For 13 point defects in crystals that contain carbon, we calculated density of states near the Fermi level, maximum shift of a host atom and outward shift of the neighbours with GFN1-xTB as implemented in tblite 0.8.0, and the results are collected below.

```
crystal     crystal structure                                                                        defect  DOS within 0.4 eV of the Fermi level (states/eV per atom)  max. shift of a host atom (Å)  mean outward shift of neighbours (Å)
Si2GeC                    R3m  Ge-on-C antisite, +0.5% biaxial strain in the (0001) plane, cell of 28 atoms                                                       0.20                            0.4                                 0.347
Si2Ge3C3                 P3m1                                     C vacancy (site 1 of 3), cell of 31 atoms                                                       0.17                            0.2                                 0.248
Ge3C                     P3m1                              Ge-on-C antisite (site 1 of 2), cell of 32 atoms                                                       0.17                            0.3                                 0.243
Ge5C                     C2/m                                                   C vacancy, cell of 23 atoms                                                       0.24                            0.4                                 0.004
Si4Ge4SnC                  Cm                             Si-on-Ge antisite (site 2 of 4), cell of 30 atoms                                                       0.10                            0.1                                -0.042
Si3Ge3SnC                Pmm2                                                   C vacancy, cell of 31 atoms                                                       0.27                            0.5                                -0.091
Si4GeSnC4                P3m1                                     C vacancy (site 3 of 4), cell of 29 atoms                                                       0.18                            1.1                                -0.225
Si3GeSnC3                P3m1                                    C vacancy (next to 1 Si), cell of 31 atoms                                                       0.24                            0.3                                -0.249
Si4Ge3C                 P-43m                                                   C vacancy, cell of 31 atoms                                                       0.35                            1.8                                -0.257
TaSi4C5                  P3m1                              C-on-Si antisite (site 3 of 4), cell of 40 atoms                                                       0.25                            0.3                                -0.266
Si3Ge2SnC2               P3m1                                    Ge vacancy (site 1 of 2), cell of 31 atoms                                                       0.21                            0.6                                -0.560
Si6Ge5C                  P3m1                                    Ge vacancy (site 4 of 5), cell of 35 atoms                                                       0.28                            2.8                                -0.675
SiGe4C                   P3m1                                                   C vacancy, cell of 23 atoms                                                       0.31                            0.8                                -0.849
```

Looking at the density of states near the Fermi level, the C vacancy in Si4Ge3C sits at the top with 0.35 states/eV per atom, while the Si-on-Ge antisite in Si4Ge4SnC is at the bottom with 0.10 states/eV per atom. There is a clear tendency in the table for a higher density of states near the Fermi level to come with a smaller outward shift of the neighbours. The tendency does not hold for the Ge-on-C antisite in Si2GeC and the Si-on-Ge antisite in Si4Ge4SnC. The density of states near the Fermi level is 0.20 states/eV per atom for the Ge-on-C antisite in Si2GeC and 0.10 states/eV per atom for the Si-on-Ge antisite in Si4Ge4SnC, while the outward shift of the neighbours is 0.347 Å and -0.042 Å respectively, so the outward shift of the neighbours of the Ge-on-C antisite in Si2GeC is larger. The Ge vacancy in Si3Ge2SnC2 and the C vacancy in Si3Ge3SnC form one more exception. Although the C vacancy in Si3Ge3SnC has the higher density of states near the Fermi level (0.27 states/eV per atom, compared with 0.21 states/eV per atom for the Ge vacancy in Si3Ge2SnC2), the outward shift of the neighbours of the C vacancy in Si3Ge3SnC is larger, at -0.091 Å against -0.560 Å.